Results for crystals of space group P2_1 that contain arsenic: formation energy and band gap

I've put the formation energy and band gap of 6 crystals of space group P2_1 that contain arsenic into the table below. The figures come from PBEsol calculations run in Quantum ESPRESSO.

| crystal | formation energy (eV/atom) | band gap (eV) |
|---|---|---|
| Fe2SbAsS2 | -0.5172 | 0.6 |
| SiGeAs2O | -0.5379 | 0.6 |
| GaAsP2Se6 | -0.0724 | 0.4 |
| FePdAs2Se2 | -0.3978 | 0.3 |
| Cr2GaAs | -0.0390 | 0.0 |
| MnAlFeAs | -0.2422 | 0.0 |

If you compare two crystals, the one with the higher formation energy usually has the smaller band gap. GaAsP2Se6 has a higher formation energy than FePdAs2Se2 (-0.0724 eV/atom against -0.3978 eV/atom), but its band gap, 0.4 eV, is larger than that of FePdAs2Se2, 0.3 eV.